The table below collects the mean nearest-neighbour distance, minimum direct gap, electron affinity and surface energy of 15 films with (110) faces that contain oxygen, all of them calculated with r2SCAN in VASP 6.6.1.

```json
[
  {"crystal": "GeO2(110)", "crystal structure": "I-42d", "film": "5.4 Å", "mean nearest-neighbour distance (Å)": 1.6953, "minimum direct gap (eV)": 2.96, "electron affinity (eV)": 5.413, "surface energy (J/m²)": 1.61},
  {"crystal": "HfSiO4(110)", "crystal structure": "I4_1/amd", "film": "7.0 Å", "mean nearest-neighbour distance (Å)": 1.7147, "minimum direct gap (eV)": 4.89, "electron affinity (eV)": 3.314, "surface energy (J/m²)": 1.53},
  {"crystal": "TiO2(110)", "crystal structure": "I4_1/amd", "film": "6.7 Å", "mean nearest-neighbour distance (Å)": 1.8493, "minimum direct gap (eV)": 2.59, "electron affinity (eV)": 4.220, "surface energy (J/m²)": 1.53},
  {"crystal": "HfSnO4(110)", "crystal structure": "I4_1md", "film": "4.8 Å", "mean nearest-neighbour distance (Å)": 1.9706, "minimum direct gap (eV)": 2.95, "electron affinity (eV)": 5.147, "surface energy (J/m²)": 1.49},
  {"crystal": "SiO2(110)", "crystal structure": "rutile", "film": "14.8 Å", "mean nearest-neighbour distance (Å)": 1.7360, "minimum direct gap (eV)": 4.71, "electron affinity (eV)": 3.542, "surface energy (J/m²)": 1.46},
  {"crystal": "SnO2(110)", "crystal structure": "rutile", "film": "6.8 Å", "mean nearest-neighbour distance (Å)": 2.0088, "minimum direct gap (eV)": 1.71, "electron affinity (eV)": 6.407, "surface energy (J/m²)": 1.21},
  {"crystal": "LuPO4(110)", "crystal structure": "I4_1/amd", "film": "9.6 Å", "mean nearest-neighbour distance (Å)": 1.6561, "minimum direct gap (eV)": 5.32, "electron affinity (eV)": 2.513, "surface energy (J/m²)": 1.14},
  {"crystal": "ZrHfO4(110)", "crystal structure": "I4_1/a", "film": "3.6 Å", "mean nearest-neighbour distance (Å)": 1.9848, "minimum direct gap (eV)": 4.28, "electron affinity (eV)": 2.220, "surface energy (J/m²)": 1.08},
  {"crystal": "YAsO4(110)", "crystal structure": "I4_1/amd", "film": "10.0 Å", "mean nearest-neighbour distance (Å)": 1.7944, "minimum direct gap (eV)": 4.27, "electron affinity (eV)": 3.667, "surface energy (J/m²)": 0.99},
  {"crystal": "PbO2(110)", "crystal structure": "rutile", "film": "14.1 Å", "mean nearest-neighbour distance (Å)": 2.1404, "minimum direct gap (eV)": 0.21, "electron affinity (eV)": 7.571, "surface energy (J/m²)": 0.81},
  {"crystal": "Zn2CdO3(110)", "crystal structure": "I4/mmm", "film": "9.0 Å", "mean nearest-neighbour distance (Å)": 2.1206, "minimum direct gap (eV)": 1.43, "electron affinity (eV)": 4.222, "surface energy (J/m²)": 0.59},
  {"crystal": "BiVO4(110)", "crystal structure": "I4_1/amd", "film": "5.2 Å", "mean nearest-neighbour distance (Å)": 1.7972, "minimum direct gap (eV)": 3.63, "electron affinity (eV)": 4.402, "surface energy (J/m²)": 0.51},
  {"crystal": "BaO2(110)", "crystal structure": "I4/mmm", "film": "16.0 Å", "mean nearest-neighbour distance (Å)": 1.8892, "minimum direct gap (eV)": 2.72, "electron affinity (eV)": 0.621, "surface energy (J/m²)": 0.49},
  {"crystal": "K2O(110)", "crystal structure": "antifluorite", "film": "11.2 Å", "mean nearest-neighbour distance (Å)": 2.6881, "minimum direct gap (eV)": 1.50, "electron affinity (eV)": 1.104, "surface energy (J/m²)": 0.39},
  {"crystal": "NaNO2(110)", "crystal structure": "Imm2", "film": "14.8 Å", "mean nearest-neighbour distance (Å)": 1.5500, "minimum direct gap (eV)": 2.83, "electron affinity (eV)": 3.230, "surface energy (J/m²)": 0.17}
]
```

The largest minimum direct gap in the table belongs to LuPO4(110) and the smallest to PbO2(110), the two values being 5.32 eV and 0.21 eV. Comparing the minimum direct gap with the mean nearest-neighbour distance, one finds that a larger minimum direct gap goes with a smaller mean nearest-neighbour distance in most of the table. The tendency does not hold everywhere. Compared with NaNO2(110), ZrHfO4(110) has the larger minimum direct gap (4.28 eV against 2.83 eV) but a mean nearest-neighbour distance that is larger, 1.9848 Å against 1.5500 Å.